### Calculated formation energy, minimum direct gap and volume per atom of crystals of space group C2/m

The table below lists 7 crystals of space group C2/m with their formation energy, minimum direct gap and volume per atom, all calculated with vdW-DF-C09 in SIESTA.

```
crystal     formation energy (eV/atom)  minimum direct gap (eV)  volume per atom (Å³)
Zr2SiGeO8                      -2.9446                     1.10                  10.8
SiGeSn2O8                      -2.0159                     0.89                  10.7
ZrHf2S6                        -1.8534                     0.86                  21.4
SiGePb2O8                      -1.5442                     0.73                  11.5
BiSeS                          -0.4280                     0.88                  25.2
GeSnBi4Se8                     -0.4215                     0.19                  27.4
SbSeS                          -0.3320                     0.80                  24.5
```

There is a tendency for the volume per atom to be larger where the formation energy is higher. The trend breaks for SiGeSn2O8 and Zr2SiGeO8. Although SiGeSn2O8 has the higher formation energy of the two (-2.0159 eV/atom and -2.9446 eV/atom), its volume per atom is smaller, at 10.7 Å³ against 10.8 Å³. The extremes of the volume per atom are GeSnBi4Se8 at 27.4 Å³ and SiGeSn2O8 at 10.7 Å³.